## Point defects in crystals that contain nitrogen, change in volume per atom and distance to the site's neighbours

Values for change in volume per atom and distance to the site's neighbours of 20 point defects in crystals that contain nitrogen come from SevenNet-l3i5 calculations run in SevenNet 0.13.0.

```
crystal     crystal structure                      defect  change in volume (%)  mean distance to neighbours (Å)
Y3In2N5                  R-3m  Pb-doped, cell of 30 atoms                 1.588                             2.49
Hf4AlN3              P6_3/mmc                      25% Si                -0.811                             3.00
Hf3N4                   I-43d  Ti-doped, cell of 28 atoms                -0.932                             2.30
Ge3N4                   I-43d                    8.33% Bi                 4.180                             2.18
Hf3CN2                   C2/c   O-doped, cell of 36 atoms                 0.235                             2.35
Si2GeN4                    Pm  Sb-doped, cell of 28 atoms                 2.745                             1.97
YScN2                    C2/m                     6.25% C                 0.404                             2.40
InAlN2                   P3m1  Si-doped, cell of 32 atoms                 0.022                             1.85
ZrMoN2                    P-6                    11.1% Pb                 1.348                             2.59
Sc3AlN4                  Cmmm   O-doped, cell of 32 atoms                 0.370                             2.27
Ge5SnN8                  R-3m   C-doped, cell of 28 atoms                 0.337                             2.02
SiGe5N8                 F-43m   C-doped, cell of 28 atoms                 0.536                             1.95
YSc2N3                   Cmcm   O-doped, cell of 24 atoms                 0.012                             2.37
HfNb5N6                 P-6m2                     16.7% O                 0.153                             2.33
TiMoN2                    P-6   W-doped, cell of 36 atoms                -0.005                             2.11
AlGa5N6                    R3   C-doped, cell of 48 atoms                 0.492                             1.94
Al3GaIn2N6               P31m  Si-doped, cell of 36 atoms                -0.522                             1.83
NaLiN2O6                  R-3  Cd-doped, cell of 40 atoms                 1.952                             2.31
Zr3Hf2NbN6               P3m1   W-doped, cell of 48 atoms                -0.004                             2.19
Al3InN4                 P-43m  Fe-doped, cell of 32 atoms                -1.490                             2.01
```

Hf4AlN3 with 25% Si tops the table in distance to the site's neighbours with 3.00 Å, while Si-doped Al3GaIn2N6 sits at the bottom with 1.83 Å. The change in volume per atom says little about the distance to the site's neighbours here. For the 5 entries that contain hafnium, the distance to the site's neighbours averages 2.43 Å. The remaining ones average 2.15 Å.